# Computed Fermi velocity and density of states near the Fermi level for a set of crystals that contain copper

This table shows the Fermi velocity and density of states near the Fermi level of 10 crystals that contain copper. None of the values is measured: all were calculated in Elk with LDA. Before these calculations, the structures had been relaxed with another method, PBEsol.

```
crystal,mean Fermi velocity (×10⁵ m/s),DOS within 0.2 eV of the Fermi level (states/eV per atom)
AlCu3 (Fm-3m),11.79,0.267
AlGaCu (Pmmm),10.32,0.333
Li2CuSn (F-43m),10.01,0.256
AlCu (CsCl type),9.11,0.324
CuSe (P4_2/mmc),7.62,0.338
CuS (P4_2/mmc),6.47,0.376
InCuO2 (P4mm),5.50,0.304
CuIr (P4/mmm),3.45,1.486
ZrCu (CsCl type),3.11,1.339
Zr2CoCu (Pm),2.32,0.901
```

Crystals with a higher Fermi velocity tend to have a lower density of states near the Fermi level. AlGaCu and InCuO2 are one example that goes against this tendency. AlGaCu has the higher Fermi velocity (10.32 ×10⁵ m/s against 5.50 ×10⁵ m/s), but its density of states near the Fermi level is higher: 0.333 states/eV per atom against 0.304 states/eV per atom. Among the crystals, 3 contain aluminium. Their mean density of states near the Fermi level is 0.308 states/eV per atom, against 0.714 states/eV per atom for the other crystals.